Below are calculated values of the bulk modulus and lattice parameter a for 13 crystals of space group Pm-3m that contain oxygen. The method throughout was PBE, run in the unnamed plane-wave code. The mean atomic mass given in the table is simply taken from the formula of each crystal.

| crystal | bulk modulus (GPa) | a (Å) | mean atomic mass (u) |
|---|---|---|---|
| Zn3CdO4 | 151.4 | 4.4692 | 46.6 |
| ZnCd3O4 | 132.7 | 4.6824 | 58.3 |
| SrCd3O4 | 109.9 | 4.8799 | 61.1 |
| Eu3CoO4 | 107.8 | 4.9120 | 72.4 |
| Eu3CdO4 | 95.0 | 5.0399 | 79.0 |
| SrEu3O4 | 92.4 | 5.0972 | 75.9 |
| Yb4SO3 | 91.7 | 5.0501 | 96.5 |
| BaEu3O4 | 86.2 | 5.2125 | 82.2 |
| Ba3EuO4 | 72.7 | 5.4698 | 78.5 |
| Ba3SrO4 | 72.1 | 5.4923 | 70.5 |
| Mg3SnO | 69.6 | 4.3917 | 41.5 |
| Ca3SnO | 54.8 | 4.8440 | 51.0 |
| SnPb3O | 52.6 | 5.0933 | 151.3 |

On the whole, crystals with a larger lattice parameter a also have a higher mean atomic mass. The tendency is not without exceptions. It does not hold for Ba3SrO4 against Yb4SO3: lattice parameter a 5.4923 Å against 5.0501 Å, but mean atomic mass 70.5 u against 96.5 u, so the mean atomic mass of Ba3SrO4 is lower.